Calculated shear modulus and elastic constant C44 of crystals that contain platinum

The following table reports calculated shear modulus and elastic constant C44 for 7 crystals that contain platinum, obtained with MACE-MPA-0+D3(BJ) in MACE. The mean atomic mass is determined by the composition and is therefore not an outcome of the calculations.

| crystal | structure | mean atomic mass (u) | shear modulus (GPa) | C44 (GPa) |
|---|---|---|---|---|
| K2PtI4 | P4/mmm | 112 | 6.8 | 6.92 |
| K4NiPtH4 | P4/mmm | 41 | 9.0 | 6.87 |
| Li2PtH4 | I4/mmm | 30 | 16.4 | 9.30 |
| Hf3PtSe5S3 | P3m1 | 102 | 21.7 | 7.76 |
| PtSnS4 | P-3m1 | 74 | 22.4 | 8.97 |
| ZrPtS4 | P-3m1 | 69 | 24.9 | 9.54 |
| Hf2AlPt2Sb | I-42d | 149 | 61.2 | 67.18 |

Of all entries, the shear modulus is highest for Hf2AlPt2Sb, at 61.2 GPa, and lowest for K2PtI4, at 6.8 GPa. For the majority of entries, a crystal whose shear modulus is higher than that of another also has a higher elastic constant C44. This trend is not without exceptions. K4NiPtH4 has a higher shear modulus than K2PtI4 (9.0 GPa against 6.8 GPa), yet its elastic constant C44 is lower (6.87 GPa against 6.92 GPa).